Calculated density, shear modulus and Debye temperature of crystals of space group P6_3/mmc

The following table summarizes the density, shear modulus and Debye temperature of 10 crystals of space group P6_3/mmc, as calculated with UPET at the PET-MAD-S 1.6 level.

| crystal | density (g/cm³) | shear modulus (GPa) | elastic Debye temperature (K) |
|---|---|---|---|
| Nb3Al3C5 | 5.6 | 135 | 721.96 |
| TaC | 12.3 | 108 | 418.36 |
| Sc2Ga | 4.3 | 47 | 399.28 |
| Pd | 11.8 | 40 | 251.19 |
| InCuO2 | 6.4 | 37 | 336.79 |
| KBeSb | 3.4 | 25 | 295.32 |
| Li2MgPb | 4.5 | 21 | 250.57 |
| YMgAg | 5.3 | 18 | 219.01 |
| NaCuAs | 4.4 | 17 | 242.80 |
| NaAuAs | 6.9 | 13 | 162.27 |

Among the crystals considered, Nb3Al3C5 has the highest shear modulus, at 135 GPa, while the lowest shear modulus, 13 GPa, is obtained for NaAuAs. Crystals with a higher shear modulus tend to have a higher Debye temperature as well. This tendency does not hold for Pd and InCuO2. Although Pd has the higher shear modulus of the two (40 GPa against 37 GPa), its Debye temperature, 251.19 K, is lower than that of InCuO2, 336.79 K.